**Crystals that contain sulfur: calculated volume per atom and density**

Using VASP with PBE, we computed the volume per atom and density of 17 crystals that contain sulfur, and the table reports the results. The column for the mean atomic mass is derived from the formula rather than from the calculations.

```
crystal	structure	volume per atom (Å³)	mean atomic mass (u)	density (g/cm³)
Be6S	I4/mmm	14.7	12	1.4
Mg2S	Immm	29.6	27	1.5
BeS	P4mm	17.5	21	1.9
Be4S	Cm	11.2	14	2.0
MgS	Pa-3	21.2	28	2.2
Al3S4I	Pm	26.1	42	2.7
PbTeS4	P3m1	43.4	77	3.0
Mg5CdS6	P4/mmm	18.5	36	3.2
BeCdS4	I222	20.1	42	3.4
Ge3Te2S	P6/mmm	39.4	84	3.6
Rb3NbS3	P6mm	28.1	64	3.8
Be2CdS	P-4m2	17.3	41	3.9
HfS4	P6/mmm	25.4	61	4.0
MgCd2SeS2	P-4m2	25.1	65	4.3
Zn2BeS2O	P6/mmm	13.5	37	4.5
ZnAuS3	cubic perovskite	22.4	72	5.3
Sn3PbS4	Pm-3m	25.6	86	5.6
```

Crystals with a larger volume per atom tend to have a higher mean atomic mass as well, although the trend is not strict. Compared with ZnAuS3, Mg2S has a larger volume per atom (29.6 Å³ versus 22.4 Å³) but a mean atomic mass that is lower (27 u versus 72 u), contrary to the general tendency. The tendency likewise fails for BeS and Zn2BeS2O. At 17.5 Å³, the volume per atom of BeS is larger than the 13.5 Å³ of Zn2BeS2O, while its mean atomic mass, at 21 u, is lower than that of Zn2BeS2O (37 u). Of all entries, PbTeS4 shows the largest volume per atom and Be4S the smallest, at 43.4 Å³ and 11.2 Å³ respectively. Taking only the 6 crystals that contain beryllium, the mean volume per atom comes to 15.7 Å³. Over all other entries it is 27.7 Å³. The volume per atom hardly distinguishes Al3S4I from Sn3PbS4, with 26.1 Å³ and 25.6 Å³. Their mean atomic masses, however, are 42 u and 86 u.